The table below gives calculated values of the outward shift of the neighbours and defect formation energy for 10 titanium vacancies. All calculations used r2SCAN+D3(BJ) as implemented in the unnamed code.

```
crystal     crystal structure                                      defect  mean outward shift of neighbours (Å)  defect formation energy (eV)
Ti3Ga                P6_3/mmc                Ti vacancy, cell of 23 atoms                                −0.043                         2.206
ZrTi2N3                I4/mmm                Ti vacancy, cell of 29 atoms                                 0.095                         2.727
ZrTiH2                   Pmmm                Ti vacancy, cell of 31 atoms                                −0.097                         2.962
Ti3CN2                  P-3m1  Ti vacancy (next to 6 N), cell of 23 atoms                                 0.081                         4.389
Ti8C5                    R-3m  Ti vacancy (3-fold site), cell of 25 atoms                                 0.080                         4.911
Hf4TiSe10               P-3m1                Ti vacancy, cell of 59 atoms                                 0.067                         5.002
TiSe2                  P6_3mc                Ti vacancy, cell of 23 atoms                                 0.017                         5.163
TiNbAl2Ru4               R-3m                Ti vacancy, cell of 31 atoms                                −0.034                         5.631
TiSnS4                  P-3m1                Ti vacancy, cell of 23 atoms                                 0.074                         5.863
TiS3                   P2_1/m                Ti vacancy, cell of 31 atoms                                 0.063                         7.592
```

At 7.592 eV, the defect formation energy of the Ti vacancy in TiS3 is the highest in the table. That of the Ti vacancy in Ti3Ga, 2.206 eV, is the lowest. In the present data, outward shift of the neighbours and defect formation energy vary largely independently of each other.